## Calculated elastic constant C11, shear modulus and Poisson's ratio of crystals that contain magnesium

For 12 crystals that contain magnesium, the elastic constant C11, shear modulus and Poisson's ratio were calculated with PET-OMat-S in UPET 0.3.1 and are given in the table.

\begin{tabular}{lrrr}
\hline
crystal & C11 (GPa) & shear modulus (GPa) & Poisson's ratio \\
\hline
Mg5TeSe4 (I-4m2) & 65.68 & 14.47 & 0.345 \\
Mg4PbAs2P2 (P4/mmm) & 84.00 & 14.90 & 0.326 \\
Mg5Hg3Se4S4 (R3m) & 72.66 & 15.72 & 0.351 \\
Mg2Cd3TeS4 (I-4m2) & 78.93 & 16.19 & 0.351 \\
YMgInAu (F-43m) & 79.55 & 18.27 & 0.372 \\
Mg4CdS5 (P3m1) & 80.69 & 18.94 & 0.343 \\
LaMg2Ge2 (P-3m1) & 86.35 & 23.17 & 0.303 \\
Ca2MgCdO4 (P3m1) & 119.70 & 32.20 & 0.345 \\
MgZn3Cd2O6 (P3m1) & 150.47 & 33.67 & 0.359 \\
MgS (rock salt) & 135.67 & 51.28 & 0.210 \\
Ba2MgTeO6 (Fm-3m) & 170.26 & 68.09 & 0.243 \\
Mg4VN4 (P-43m) & 238.58 & 75.59 & 0.250 \\
\hline
\end{tabular}

Among these crystals, the shear modulus is highest for Mg4VN4 (75.59 GPa) and lowest for Mg5TeSe4 (14.47 GPa). The shear modulus and the elastic constant C11 tend to rise together across the table. Mg2Cd3TeS4 and Mg4PbAs2P2 are one exception to this tendency: Mg2Cd3TeS4 has the higher shear modulus (16.19 GPa against 14.90 GPa), yet its elastic constant C11 is lower (78.93 GPa against 84.00 GPa).